For 19 crystals of space group R-3m, the effective electron mass and band gap were calculated with WC using FLEUR MaX-R8.1, and the results are collected below. Before the property calculations, each structure was relaxed with PBEsol. The mean atomic mass was obtained from the formula of each crystal, not calculated.

| crystal | electron mass (mₑ) | band gap (eV) | mean atomic mass (u) |
|---|---|---|---|
| Sc3Al2N5 | 0.323 | 0.4 | 25.89 |
| LiGaO2 | 0.397 | 4.0 | 27.17 |
| B6Sb | 0.219 | 2.0 | 26.66 |
| Cs2O | 0.360 | 1.0 | 93.94 |
| NaTlO2 | 0.230 | 0.7 | 64.84 |
| CdPb3Te4 | 0.130 | 0.3 | 155.55 |
| Sc2AlInN4 | 0.522 | 1.3 | 35.97 |
| LiYSe2 | 0.401 | 1.3 | 63.45 |
| Ca2PBr | 0.447 | 1.4 | 47.76 |
| Ba2AsCl | 0.435 | 1.0 | 96.26 |
| Li4AsCl | 0.213 | 0.3 | 23.02 |
| YSc2InN4 | 0.385 | 0.7 | 43.71 |
| CsNaF2 | 0.424 | 5.7 | 48.47 |
| LiYTe2 | 0.359 | 0.7 | 87.76 |
| Li4PCl | 0.321 | 0.7 | 15.70 |
| RbKSn2O3 | 0.271 | 0.9 | 58.57 |
| KYSe2 | 0.509 | 1.8 | 71.49 |
| MgZnSe2 | 0.217 | 0.3 | 61.91 |
| ScInN2 | 0.701 | 1.8 | 46.95 |

The effective electron mass is largest for ScInN2, at 0.701 mₑ, and smallest for CdPb3Te4, at 0.130 mₑ. Across the table, a larger band gap and a larger effective electron mass generally occur together. B6Sb runs against this trend: its band gap is larger than that of YSc2InN4 (2.0 eV against 0.7 eV), yet its effective electron mass is smaller (0.219 mₑ against 0.385 mₑ). LiGaO2 and Sc2AlInN4 likewise deviate from the trend. With 4.0 eV, the band gap of LiGaO2 is larger than the 1.3 eV of Sc2AlInN4, but the effective electron mass of LiGaO2 is smaller: 0.397 mₑ against 0.522 mₑ. The 3 crystals that contain indium have a mean effective electron mass of 0.536 mₑ, the others one of 0.329 mₑ.